### Young's modulus and elastic constant C13 for a set of crystals that contain lead

Here we present Young's modulus and elastic constant C13 for 10 crystals that contain lead, all calculated with SevenNet-l3i5 in SevenNet.

```
crystal,structure,Young's modulus (GPa),C13 (GPa)
CsPbBrCl2,P4/mmm,21.7,7.0
GePb2C,R3m,28.5,34.2
SnPbTeO2,I4mm,43.0,17.3
CdPtPb,P4/nmm,44.5,59.0
GdAgPb,P6_3/mmc,59.9,44.7
VPbSeO2,P4/mmm,85.9,42.5
CdPbSb4O12,P-31m,111.0,52.8
TiSnPb2O6,P4mm,122.2,48.9
LaAlPbO4,I4mm,126.4,112.7
Ba2HfPbO6,P4/mmm,192.3,66.4
```

As a general tendency, the elastic constant C13 is higher in crystals whose Young's modulus is higher. VPbSeO2 and CdPtPb go against this trend: VPbSeO2 has the higher Young's modulus of the two (85.9 GPa against 44.5 GPa), yet its elastic constant C13 is lower (42.5 GPa against 59.0 GPa).